**Crystals that contain cobalt: formation energy and degree of spin polarisation near the Fermi level**

Below you find the formation energy and degree of spin polarisation near the Fermi level of 14 crystals that contain cobalt. None of these values were measured. They were calculated with vdW-DF-C09 in SIESTA 5.4.2.

\begin{tabular}{lrr}
\hline
crystal & formation energy (eV/atom) & degree of spin polarisation (\%) \\
\hline
Co2NiAg (Pmm2) & 0.3373 & 72.0 \\
CoCu3 (P4/mmm) & 0.1840 & 62.9 \\
CoPt (CsCl type) & 0.1184 & 80.8 \\
Co2NiCu (Pmm2) & 0.0975 & 69.5 \\
Co2NiPd (Pmm2) & 0.0804 & 71.8 \\
Co2NiIr (Pmm2) & 0.0209 & 21.5 \\
CoPt (R-3m) & -0.0064 & 64.7 \\
Fe3Co (P4/mmm) & -0.0198 & 7.3 \\
CoPt (P4/mmm) & -0.0654 & 62.4 \\
MnAlCo2 (Heusler) & -0.3528 & 85.7 \\
SrCo2P2 (I4/mmm) & -0.9200 & 24.5 \\
LaCo2P2 (I4/mmm) & -1.0412 & 32.3 \\
CaCo2O6 (P-31m) & -1.5648 & 87.1 \\
SrCoO3 (cubic perovskite) & -2.1717 & 75.4 \\
\hline
\end{tabular}

The degree of spin polarisation near the Fermi level is highest for CaCo2O6. Its value is 87.1 %. The degree of spin polarisation near the Fermi level is lowest for Fe3Co. Its value is 7.3 %. We looked for a connection between the formation energy and the degree of spin polarisation near the Fermi level. In this table, none is clearly visible.